## Electron affinity, minimum direct gap and ionisation energy of films that contain mercury

The table lists electron affinity, minimum direct gap and ionisation energy for 19 films that contain mercury, calculated at the HSE06 level with VASP 6.6.1. Geometries come from an earlier relaxation with PBEsol.

| crystal | crystal structure | film | electron affinity (eV) | minimum direct gap (eV) | ionisation energy (eV) |
|---|---|---|---|---|---|
| CdHg2Te2S(010) | – | 14 Å, S at the surface | 4.9 | 0.83 | 5.703 |
| HgSe(110) | zinc blende | 10.9 Å | 4.7 | 1.01 | 5.717 |
| HgGeSe2(100) | Pmn2_1 | 9.8 Å | 4.9 | 1.09 | 5.726 |
| Hg2Pb3Te5(11-20) | – | 11 Å, Hg at the surface | 4.5 | 1.14 | 5.123 |
| CdHg2Te3(010) | – | 14 Å, Te at the surface | 4.2 | 1.27 | 5.463 |
| Ga2HgSe2(010) | – | 9 Å, Se at the surface | 3.8 | 1.50 | 5.245 |
| Hg2TeS(11-20) | P3m1 | 8.8 Å | 4.2 | 1.54 | 5.757 |
| CdHg2Se3(11-20) | P3m1 | 8.7 Å | 4.4 | 1.55 | 5.935 |
| HgTe(10-10) | wurtzite | 4.0 Å | 3.8 | 1.63 | 5.414 |
| HgCdTe2(11-20) | R3m | 9.2 Å | 3.9 | 1.65 | 5.516 |
| Cd2HgTe2Se(11-20) | P3m1 | 9.0 Å | 3.9 | 1.81 | 5.728 |
| ZnCdHgTe3(010) | Imm2 | 9.0 Å | 3.6 | 1.91 | 5.522 |
| CdHgSeS(11-20) | R3m | 6.4 Å | 4.0 | 2.06 | 6.092 |
| MgZnHgTe3(11-20) | P3m1 | 9.0 Å | 3.6 | 2.19 | 5.766 |
| CdHgTeSe(11-20) | R3m | 4.5 Å | 3.6 | 2.25 | 5.809 |
| CdHgTeS(11-20) | – | 8 Å, Te at the surface | 3.7 | 2.25 | 5.950 |
| ZnHgS2(11-20) | – | 8 Å, S at the surface | 4.1 | 2.43 | 6.482 |
| CdHgS2(11-20) | P3m1 | 6.2 Å | 3.9 | 2.66 | 6.508 |
| Zn3CdHgS5(11-20) | R3m | 3.9 Å | 3.4 | 3.18 | 6.605 |

A larger minimum direct gap tends to go with a smaller electron affinity. Counter to this, the electron affinity of CdHgS2(11-20) (3.9 eV) is larger than that of ZnCdHgTe3(010) (3.6 eV), although CdHgS2(11-20) has the larger minimum direct gap (2.66 eV against 1.91 eV). Among these crystals, Zn3CdHgS5(11-20) shows the largest minimum direct gap and CdHg2Te2S(010) the smallest, with 3.18 eV and 0.83 eV.